**Calculated longitudinal speed of sound, elastic constant C12, Poisson's ratio and density of states near the Fermi level of crystals that contain magnesium**

For 8 crystals that contain magnesium, longitudinal speed of sound, elastic constant C12, Poisson's ratio and density of states near the Fermi level were calculated with SIESTA at the PBE level, and the results are collected below.

| crystal | structure | longitudinal speed of sound (km/s) | C12 (GPa) | Poisson's ratio | DOS within 0.2 eV of the Fermi level (states/eV per atom) |
|---|---|---|---|---|---|
| Li2MgSb | P4/mmm | 4.870 | 14.55 | 0.17 | 0.213 |
| Mg3GaAs | Pm-3m | 4.260 | 14.31 | 0.33 | 0.601 |
| Mg3Cu2O5 | I4/mmm | 7.537 | 70.37 | 0.26 | 0.282 |
| LiMgPtSn | F-43m | 4.187 | 75.51 | 0.29 | 0.278 |
| Mg3GaN | Pm-3m | 6.639 | 45.03 | 0.21 | 0.311 |
| Mg3In | Cu3Au type | 4.528 | 28.44 | 0.28 | 0.404 |
| Mg3Hg | Cu3Au type | 3.928 | 42.46 | 0.31 | 0.381 |
| Mg3Sn | Cu3Au type | 4.772 | 27.38 | 0.26 | 0.405 |

With some exceptions, the crystals whose longitudinal speed of sound is higher show a lower Poisson's ratio. Against this trend, Mg3Cu2O5 has a higher longitudinal speed of sound than Li2MgSb (7.537 km/s and 4.870 km/s), but its Poisson's ratio of 0.26 is higher than the 0.17 of Li2MgSb. Ranked by longitudinal speed of sound, Mg3Cu2O5 stands at the top with 7.537 km/s and Mg3Hg at the bottom with 3.928 km/s.